The following entries cover 11 crystals of three elements. Their minimum direct gap and formation energy are calculated values, obtained with revPBE in ABINIT. The mean atomic mass requires no calculation beyond the formula itself.

\begin{tabular}{lrrrr}
\hline
crystal & structure & minimum direct gap (eV) & formation energy (eV/atom) & mean atomic mass (u) \\
\hline
ZrHfO4 & P-4m2 & 4.4 & -3.2292 & 56 \\
HfTiO4 & P-4m2 & 2.5 & -2.9624 & 48 \\
CaTiO3 & cubic perovskite & 2.4 & -2.9160 & 27 \\
TiGeO3 & cubic perovskite & 2.2 & -1.8439 & 34 \\
SiGe5N8 & F-43m & 2.0 & 0.0909 & 36 \\
BaTiO3 & cubic perovskite & 1.9 & -2.9178 & 47 \\
Hf5SiN8 & F-43m & 1.2 & -1.2817 & 74 \\
HfGeO4 & P-4m2 & 1.1 & -2.1335 & 53 \\
CaPbS2 & P4/mmm & 0.9 & -1.2812 & 78 \\
CaPbSe2 & P4/mmm & 0.9 & -1.2449 & 101 \\
ZnSiN2 & R3m & 0.6 & -0.3415 & 30 \\
\hline
\end{tabular}

Crystals with a higher formation energy tend to have a smaller minimum direct gap, although the relation is not strict. Compared with HfGeO4, SiGe5N8 has the higher formation energy (0.0909 eV/atom against -2.1335 eV/atom) and yet the larger minimum direct gap (2.0 eV against 1.1 eV). No crystal in the table exceeds the formation energy of SiGe5N8, which is 0.0909 eV/atom, and none falls below that of ZrHfO4, which is -3.2292 eV/atom. The 6 crystals that contain oxygen have a mean formation energy of -2.6671 eV/atom, against -0.8117 eV/atom for the others.